Calculations with SCAN, run in VASP 6.6.1, provide the densities of states near the Fermi level of the 12 crystals that contain arsenic listed below. The underlying structures are those obtained from an earlier relaxation with PBEsol. The mean atomic mass given in the table is derived from the composition rather than from the calculations.

| crystal | structure | mean atomic mass (u) | DOS within 0.2 eV of the Fermi level (states/eV per atom) |
|---|---|---|---|
| MgCoAsCl | P3m1 | 48.4 | 0.26 |
| MgSiAs2 | R-3m | 50.6 | 0.36 |
| Cu2AsCl | P3m1 | 59.4 | 0.36 |
| CaNi2As2 | I4/mmm | 61.5 | 0.46 |
| CrCoAs2 | Pmc2_1 | 65.2 | 0.35 |
| InBAs2 | P3m1 | 68.9 | 0.14 |
| CaPd2As2 | I4/mmm | 80.6 | 0.35 |
| In3As2N | P3m1 | 84.7 | 0.12 |
| AlGaSb3As | Imm2 | 89.5 | 0.24 |
| GaInSbAs | C2/m | 95.3 | 0.36 |
| InAuAs2 | P4/mmm | 115.4 | 0.43 |
| Hg3AsP | P-6m2 | 141.5 | 0.28 |

Among the crystals in the table, CaNi2As2 has the highest density of states near the Fermi level, at 0.46 states/eV per atom, while In3As2N has the lowest, at 0.12 states/eV per atom. The values of the density of states near the Fermi level and the mean atomic mass vary independently of each other in this table, as far as can be seen.